Calculated lattice parameter c and mean nearest-neighbour distance of crystals of space group I-4m2 that contain arsenic

For each of 10 crystals of space group I-4m2 that contain arsenic, the table gives lattice parameter c and mean nearest-neighbour distance. The values come from calculations with PW91, carried out in GPAW.

\begin{tabular}{lrr}
\hline
crystal & c (Å) & mean nearest-neighbour distance (Å) \\
\hline
Al3SbAs2 & 17.654 & 2.530 \\
Al3As2N & 15.424 & 2.232 \\
Ga3As2P & 17.026 & 2.453 \\
In3SbAs2 & 18.881 & 2.714 \\
AlIn2As3 & 18.049 & 2.582 \\
Ga3SbAs2 & 17.703 & 2.541 \\
Al2InSb2As & 18.509 & 2.637 \\
Al2GaSb2As & 18.062 & 2.599 \\
Al3As2P & 16.950 & 2.438 \\
In3As2P & 18.244 & 2.628 \\
\hline
\end{tabular}

In this table, the mean nearest-neighbour distance follows the order of the lattice parameter c exactly. The largest mean nearest-neighbour distance in the table belongs to In3SbAs2 (2.714 Å), the smallest mean nearest-neighbour distance to Al3As2N (2.232 Å). Replacing one element by the next member of its group raises the mean nearest-neighbour distance at every step: Al3SbAs2 2.530 Å, Ga3SbAs2 2.541 Å, In3SbAs2 2.714 Å.